### Crystals of space group C2/m: density, formation energy and mean nearest-neighbour distance

The table lists the density, formation energy and mean nearest-neighbour distance of 9 crystals of space group C2/m. All values were calculated with PBEsol in SIESTA.

| crystal | density (g/cm³) | formation energy (eV/atom) | mean nearest-neighbour distance (Å) |
|---|---|---|---|
| RhRu5 | 12.517 | 0.09 | 2.642 |
| Ni3Sb4 | 8.469 | −0.07 | 2.596 |
| GaInSe3 | 5.613 | −0.44 | 2.585 |
| BaNi2GeAs | 6.947 | −0.59 | 2.531 |
| Cr2CuS4 | 4.847 | −0.72 | 2.305 |
| Sc2AlInN4 | 5.460 | −1.50 | 2.166 |
| TaAlN2O | 7.146 | −1.69 | 1.917 |
| In4SiO8 | 6.082 | −1.71 | 1.982 |
| Ta3NbO8 | 9.082 | −2.81 | 2.008 |

- RhRu5 has the largest mean nearest-neighbour distance in the table, 2.642 Å. TaAlN2O has the smallest mean nearest-neighbour distance, 1.917 Å.
- In most cases a larger mean nearest-neighbour distance goes with a higher formation energy. This is a tendency, not a law.
- An exception: Ta3NbO8 has a larger mean nearest-neighbour distance than TaAlN2O (2.008 Å against 1.917 Å). Its formation energy is lower all the same (−2.81 eV/atom against −1.69 eV/atom).